For 7 crystals of space group C2/m that contain oxygen I ran HSE06 calculations in the unnamed code to get the lattice parameter b, lattice parameter c and minimum direct gap. The values are in the table.

```
crystal    b (Å)  c (Å)  minimum direct gap (eV)
ScAlIn2O6  5.454   5.16                     3.24
ScAlGa2O6  5.344   4.86                     3.61
Lu2ScAlO6  5.366   5.31                     5.56
La2ScAlO6  5.513   5.56                     5.57
La2ScGaO6  5.579   5.63                     5.76
La2ScInO6  5.757   5.75                     5.87
Y2ScAlO6   5.383   5.37                     5.89
```

On the whole the minimum direct gap goes up with the lattice parameter c, with some exceptions. I note La2ScGaO6 as an exception. Against Y2ScAlO6, it has the larger lattice parameter c (5.63 Å against 5.37 Å), while its minimum direct gap is smaller (5.76 eV against 5.89 eV). I followed one element down its group: La2ScAlO6 5.57 eV, La2ScGaO6 5.76 eV, La2ScInO6 5.87 eV. The minimum direct gap rises at every step.